Listed here are 8 crystals with the wurtzite structure with their elastic constant C44, lattice parameter c and longitudinal speed of sound. The values come from calculations with PBE+D3(BJ), run in GPAW 26.7.0.

<table>
<tr><th>crystal</th><th>C44 (GPa)</th><th>c (Å)</th><th>longitudinal speed of sound (km/s)</th></tr>
<tr><td>BN</td><td>337.6</td><td>4.203</td><td>16.088</td></tr>
<tr><td>ZnO</td><td>34.8</td><td>5.257</td><td>5.811</td></tr>
<tr><td>CdS</td><td>13.7</td><td>6.739</td><td>4.103</td></tr>
<tr><td>CuCl</td><td>7.7</td><td>6.289</td><td>3.981</td></tr>
<tr><td>CdSe</td><td>11.6</td><td>7.052</td><td>3.506</td></tr>
<tr><td>CuBr</td><td>8.4</td><td>6.579</td><td>3.478</td></tr>
<tr><td>CuI</td><td>11.3</td><td>6.983</td><td>3.323</td></tr>
<tr><td>CdTe</td><td>10.5</td><td>7.531</td><td>3.135</td></tr>
</table>

In most cases, a crystal whose longitudinal speed of sound is higher also has a higher elastic constant C44. CuCl runs against this tendency: its longitudinal speed of sound of 3.981 km/s is higher than that of CuI (3.323 km/s), yet its elastic constant C44, 7.7 GPa, is lower than the 11.3 GPa of CuI. Between CuCl, at 7.7 GPa, and BN, at 337.6 GPa, lie all other elastic constants C44 of the table. With each step down the group, the elastic constant C44 decreases: CdS 13.7 GPa, CdSe 11.6 GPa, CdTe 10.5 GPa.